**Band gaps of crystals of space group Cm that contain selenium**

The table lists the band gaps of 20 crystals of space group Cm that contain selenium, calculated with rev-vdW-DF2 in VASP 6.6.1. All structures come from an earlier relaxation with PBE+D3(BJ). The column of mean atomic mass is taken from the formula of each crystal.

```
crystal         mean atomic mass (u)  band gap (eV)
InSbTe2Se                     114.15          0.000
HfSn2SeS5                      72.80          0.403
Nb2Se3SBr4                     77.44          0.796
Hf3Te3Se2S                    123.14          0.000
Mo2SeS3                        61.18          0.734
ZrHf3Se7S                     100.96          0.233
Nb2SeS3Br4                     68.06          1.088
Mo4Te3Se2S3                    85.06          0.599
ScSbTe2Se                     100.18          0.362
Ga3Se2S                        66.53          0.883
WSeS                           98.29          0.865
ReMoSe4                        99.67          0.000
WMo2Se3S3                      78.76          0.701
Re4Te3Se2S3                   115.15          0.000
Hf2TeSe2S                     112.43          0.000
ZrSnSe2S2                      72.00          0.000
ReMoSe2S2                      84.04          0.000
Re2Mo2Te3Se2S3                100.10          0.000
NbSeSBr2                       72.75          1.036
ZrMoTe2Se2                    100.05          0.000
```

For the 3 crystals that contain niobium, the mean band gap comes to 0.973 eV. For the others it comes to 0.281 eV. Where the band gap is larger, the mean atomic mass is usually lower. WSeS runs against this: its band gap is larger than that of ZrSnSe2S2 (0.865 eV against 0.000 eV), yet its mean atomic mass is higher (98.29 u against 72.00 u).